This table gives calculated values of the heat capacity at 300 K, density, linear thermal expansion coefficient at 300 K and entropy at 298 K for 10 crystals that contain indium. The calculations were carried out with PET-OMAD-S in UPET.

```
crystal   structure  isobaric heat capacity at 300 K (J/(K·mol of atoms))  density (g/cm³)  linear thermal expansion at 300 K (×10⁻⁶/K)  entropy at 298 K (J/(K·mol of atoms))
ScInCu2     Heusler                                                  24.5            7.562                                         16.7                                     37
LiIn2Pd     Heusler                                                  24.4            8.239                                         20.2                                     38
InAlSb2        P3m1                                                  23.6            5.044                                          2.1                                     39
Ga3InAs4      P-4m2                                                  23.6            5.383                                          5.9                                     35
Li2InAu       F-43m                                                  23.4            8.119                                         20.7                                     34
Al2InAs3       P3m1                                                  22.8            4.428                                          3.8                                     32
Al3InAs4        R3m                                                  22.7            4.257                                          4.5                                     31
ZrIn3N4       Pm-3m                                                  22.3            8.099                                         15.9                                     24
Al3InP4          Pm                                                  21.3            3.072                                          3.9                                     24
InAgO2     P6_3/mmc                                                  20.8            7.204                                          7.1                                     27
```

The linear thermal expansion coefficient at 300 K and the density tend to rise together: most crystals with a larger linear thermal expansion coefficient at 300 K also have a higher density. The comparison of Al3InAs4 with InAlSb2 runs against this pattern. Although Al3InAs4 has a larger linear thermal expansion coefficient at 300 K (4.5 ×10⁻⁶/K versus 2.1 ×10⁻⁶/K), its density of 4.257 g/cm³ is lower than that of InAlSb2 (5.044 g/cm³). The mean density is 4.200 g/cm³ among the 4 crystals that contain aluminium and 7.434 g/cm³ among those that do not.